For 11 point defects in crystals that contain titanium, the table gives the change in volume per atom and density of states near the Fermi level as calculated with PBEsol in VASP 6.6.1.

| crystal | crystal structure | defect | change in volume (%) | DOS within 0.4 eV of the Fermi level (states/eV per atom) |
|---|---|---|---|---|
| Ti7C2N5 | C2/m | 10% P | 4.2 | 0.38 |
| TiSi2 | Cmcm | 25% Ge | 3.1 | 0.29 |
| Ti5C2N3 | I4/mmm | 10% Hf | 2.7 | 0.32 |
| Ti4WC5 | R-3m | 8.33% Ag | 1.3 | 0.34 |
| TiNbCN | I-4m2 | 12.5% B | 1.0 | 0.34 |
| ZrHf2TiSi4 | Pm | 12.5% Y, +4.5% biaxial strain in the (001) plane | 1.0 | 0.36 |
| TiGe2 | Fddd | 8.33% Hf | 0.9 | 0.38 |
| Ti2Pd3 | Cmcm | 8.33% Ag | 0.9 | 0.90 |
| TiWN2 | P3m1 | 25% O | -0.2 | 0.51 |
| Ti3Ir | Pm-3n | Co-doped, cell of 32 atoms | -0.7 | 1.29 |
| Ti2NbAs2C | P3m1 | Mn-doped, cell of 24 atoms | -1.8 | 0.58 |

In most cases, a crystal with a larger change in volume per atom has a lower density of states near the Fermi level. The tendency does not hold for Ti7C2N5 with 10% P and Ti4WC5 with 8.33% Ag: Ti7C2N5 with 10% P has the larger change in volume per atom, 4.2 % against 1.3 %, but a higher density of states near the Fermi level, 0.38 states/eV per atom against 0.34 states/eV per atom.